# Mean nearest-neighbour distance and minimum direct gap across crystals that contain tin, as calculated

The table below lists the mean nearest-neighbour distance and minimum direct gap of 14 crystals that contain tin, all calculated with PBE in SIESTA 5.4.2.

```
crystal	structure	mean nearest-neighbour distance (Å)	minimum direct gap (eV)
Sr2HfSnO6	C2/m	2.1763	3.6
Sr2TiSnO6	I4/m	2.1139	2.6
K2SnBr6	Fm-3m	2.9297	1.0
SiGeSn2O8	Cmm2	1.9009	0.7
Mg4Hf2SiSnN8	P1	1.9880	2.6
MgSn2O3	Cmc2_1	2.1128	1.8
ZrSn3O8	I-42m	2.0626	1.5
Ge2SnO6	C2	1.8104	2.3
Cs2SrSnCl6	P4/mmm	3.0619	1.8
GeSn3O8	P2	2.0074	0.5
Si2SnS6	C2	2.1970	1.3
Ca2Sn	antifluorite	3.2752	1.4
Hf2SnPbO6	P4/mmm	2.2473	2.1
HfSnO4	Pnc2	2.0575	2.5
```

The largest mean nearest-neighbour distance in the table belongs to Ca2Sn, at 3.2752 Å, and the smallest mean nearest-neighbour distance to Ge2SnO6, at 1.8104 Å. In this table, minimum direct gap and mean nearest-neighbour distance show no clear relation.